# A table of density and volume per atom for crystals of four elements

The table below gives the density and volume per atom for 8 crystals of four elements. All numbers come from LDA calculations run in SIESTA 5.4.2.

| crystal | structure | density (g/cm³) | volume per atom (Å³) |
|---|---|---|---|
| Hf2NbW2N5 | Cm | 14.02 | 10.5 |
| YSc2AlN4 | C2/m | 4.88 | 11.1 |
| TiAlCoCu | Pmm2 | 6.62 | 12.4 |
| Na2SbPN4 | I-4 | 4.16 | 12.7 |
| Ni3CuAg2Sn2 | Pmm2 | 10.13 | 14.2 |
| NiAgAsCl | R3m | 6.87 | 16.7 |
| TiSn3Se4S4 | C2/m | 5.05 | 23.2 |
| MgHgAsBr | R3m | 5.55 | 28.4 |

The density does not show a clear connection to the volume per atom here. We use a simple relation for density. It equals the mean atomic mass over the volume per atom. For units of u and Å³, the factor 1.6605 gives g/cm³. The 3 crystals that contain nitrogen have a mean volume per atom of 11.4 Å³. The other crystals have a mean volume per atom of 19.0 Å³.